## The effective electron mass, band gap and effective hole mass of crystals that contain potassium from calculation

Collected below are the effective electron mass, band gap and effective hole mass of 6 crystals that contain potassium, obtained from WC calculations carried out with SIESTA 5.4.2. The structures used here are those obtained from a preceding relaxation with PBE.

```
crystal     structure  electron mass (mₑ)  band gap (eV)  hole mass (mₑ)
KLiNb2O6          R3m                 2.4          1.008           2.130
KInH2O2          Amm2                 0.6          1.116           0.376
Rb3KPd6Te8         C2                 0.6          0.447           0.746
RbKPd3Te4        Fdd2                 0.5          0.411           0.737
RbK3Pd6Te8         C2                 0.5          0.356           0.720
K2Pd3Te4         Fddd                 0.4          0.320           0.705
```

Broadly speaking, effective electron mass and band gap move together: the crystals whose effective electron mass is larger mostly show a larger band gap. Counter to this trend, the effective electron mass of KLiNb2O6 (2.4 mₑ) is larger than that of KInH2O2 (0.6 mₑ), and yet the band gap of KLiNb2O6 (1.008 eV) is smaller than that of KInH2O2 (1.116 eV). As a rule, WC gives band gaps that are smaller than those found by measurement. Some of the crystals considered here exist only on paper. The calculations say nothing about whether each can be made.